Crystals of space group Pmmm that contain boron: Poisson's ratio, density and transverse speed of sound

For 9 crystals of space group Pmmm that contain boron we tabulate the Poisson's ratio, density and transverse speed of sound. These are computed results, obtained with PBEsol using VASP.

\begin{tabular}{lrrr}
\hline
crystal & Poisson's ratio & density (g/cm³) & transverse speed of sound (km/s) \\
\hline
MgScB4 & 0.143 & 3.23 & 7.2 \\
MgTiB4 & 0.142 & 3.62 & 7.3 \\
YScB4 & 0.141 & 4.51 & 6.2 \\
YZrB4 & 0.135 & 5.67 & 6.0 \\
ScHfB4 & 0.124 & 7.55 & 5.6 \\
HfAlB4 & 0.236 & 7.56 & 4.4 \\
HfTiB4 & 0.131 & 8.19 & 5.6 \\
HfNbB4 & 0.170 & 9.27 & 5.1 \\
HfTaB4 & 0.177 & 11.91 & 4.5 \\
\hline
\end{tabular}

As a general trend, a crystal with a higher transverse speed of sound tends to have a lower density. Compare HfNbB4 with HfAlB4. The transverse speed of sound is 5.1 km/s for HfNbB4 and 4.4 km/s for HfAlB4, so HfNbB4 has the higher transverse speed of sound, but its density is higher: 9.27 g/cm³ against 7.56 g/cm³. The mean transverse speed of sound is 5.0 km/s among the 5 crystals that contain hafnium and 6.7 km/s among those that do not. The highest transverse speed of sound in the table belongs to MgTiB4, at 7.3 km/s, and the lowest to HfAlB4, at 4.4 km/s.